Calculated minimum optical phonon frequency and mean nearest-neighbour distance of crystals that contain calcium

Each row of the table is one of 13 crystals that contain calcium, and the columns give its minimum optical phonon frequency and mean nearest-neighbour distance. The numbers were calculated in SevenNet with SevenNet-l3i5.

| crystal | structure | min. optical phonon at Γ (cm⁻¹) | mean nearest-neighbour distance (Å) |
|---|---|---|---|
| CaZnO2 | R3m | 87 | 2.0581 |
| Ca2In2O5 | C2/c | -177 | 2.1708 |
| Ca3BN3 | P4/mmm | 99 | 1.9113 |
| Ca2VO4 | I4/mmm | 70 | 2.0291 |
| CaOsO3 | I4/mcm | -140 | 2.0696 |
| CaScPbBiO6 | F-43m | -211 | 2.2453 |
| Na2CaZrS4 | Pc | 77 | 2.6252 |
| CaMg2As2 | P-3m1 | 100 | 2.7503 |
| CaZrO3 | P4mm | 85 | 2.1072 |
| CaZn2SnO4 | C2/m | -175 | 2.1937 |
| Ca2OF2 | Cmmm | -75 | 2.3168 |
| Ca4Nb2O9 | P-3m1 | -215 | 2.1030 |
| CaCuSnO4 | I4mm | -112 | 2.0599 |

In this table the minimum optical phonon frequency and the mean nearest-neighbour distance show no clear relation. Ca3BN3 (99 cm⁻¹) and CaMg2As2 (100 cm⁻¹) are close in minimum optical phonon frequency, but their mean nearest-neighbour distances differ clearly, at 1.9113 Å and 2.7503 Å. CaMg2As2 has the largest mean nearest-neighbour distance in the table, at 2.7503 Å. The smallest mean nearest-neighbour distance belongs to Ca3BN3, at 1.9113 Å.

In the phonon table, a negative frequency stands for an imaginary one. If you see such a value, the structure is not stable in the form given here.